This table covers 10 crystals of three elements. The columns give mean nearest-neighbour distance and density, calculated with PET-MAD-S 1.6 in UPET. The mean atomic mass is not a calculated result. It follows from the formula.

```
crystal  structure  mean atomic mass (u)  mean nearest-neighbour distance (Å)  density (g/cm³)
NaHO        P2_1/m                 13.33                               1.4072            2.184
SiGeO4          Cm                 27.45                               1.6443            2.470
HfSnH4        R-3m                 50.21                               2.0532            7.559
ZrHf3O8       Pmm2                 62.89                               2.0593            9.356
K2MgH4      I4/mmm                 15.22                               2.2220            1.640
CuInS2      Pmn2_1                 60.62                               2.3473            4.729
NaZrAl4         Pm                 37.02                               2.8194            3.222
KNa3Au8       P3m1                140.32                               2.9354           11.080
Na6BiAs      P-6m2                 52.73                               3.0069            3.156
Y2ZnCu     Heusler                 76.68                               3.0414            5.880
```

- Crystals with a higher density mostly have a higher mean atomic mass as well.
- HfSnH4 does not follow this. Its density is higher than that of CuInS2, 7.559 g/cm³ against 4.729 g/cm³. Yet its mean atomic mass is lower: 50.21 u against 60.62 u.
- Why is CuInS2 less dense than HfSnH4, with heavier atoms? Its volume per atom is larger, 21.286 Å³ against 11.029 Å³. Since density is mean atomic mass over volume per atom, this fully explains it.
- KNa3Au8 has the highest density in the table, 11.080 g/cm³. The lowest density belongs to K2MgH4, with 1.640 g/cm³.